Density and volume per atom of crystals that contain fluorine

The table lists the density and volume per atom of 11 crystals that contain fluorine, calculated with MACE-MPA-0+D3(BJ) in MACE 0.3.16. Mean atomic masses are obtained from the formulas, independently of any calculation.

| crystal | mean atomic mass (u) | density (g/cm³) | volume per atom (Å³) |
|---|---|---|---|
| Ag5I2F3 (Immm) | 85.01 | 7.29 | 19.357 |
| InAuF4 (Cmmm) | 64.63 | 6.07 | 17.670 |
| BiAsN2F2 (C2/c) | 58.32 | 5.90 | 16.407 |
| CuPbF6 (P-1) | 48.09 | 5.60 | 14.271 |
| Cs2InAgF6 (Fm-3m) | 60.25 | 5.18 | 19.297 |
| InF3 (R-3c) | 42.95 | 4.64 | 15.378 |
| Cs2NaFeF6 (Fm-3m) | 45.86 | 4.35 | 17.499 |
| K2InAgF6 (Fm-3m) | 41.49 | 3.81 | 18.103 |
| Rb2KGaF6 (Fm-3m) | 39.37 | 3.75 | 17.415 |
| BrF3 (Cmc2_1) | 34.22 | 3.21 | 17.694 |
| KF (rock salt) | 29.05 | 2.52 | 19.144 |

In the table, Ag5I2F3 has the highest density, at 7.29 g/cm³, and KF has the lowest density, at 2.52 g/cm³. Crystals with a higher density mostly have a higher mean atomic mass as well. BiAsN2F2 and Cs2InAgF6 run against this tendency. BiAsN2F2 has the higher density, 5.90 g/cm³ against 5.18 g/cm³, but its mean atomic mass, 58.32 u, is lower than the 60.25 u of Cs2InAgF6. Cs2InAgF6 has heavier atoms than BiAsN2F2 and is nevertheless less dense. Its atoms take up more room, 19.297 Å³ per atom compared with 16.407 Å³, and since density is mean atomic mass over volume per atom, this is what makes Cs2InAgF6 the less dense crystal. For the 3 crystals that contain potassium, the density averages 3.36 g/cm³, compared with 5.28 g/cm³ for all others.

Whether every crystal listed here can be made is not determined by these calculations, and some are known only as calculated structures.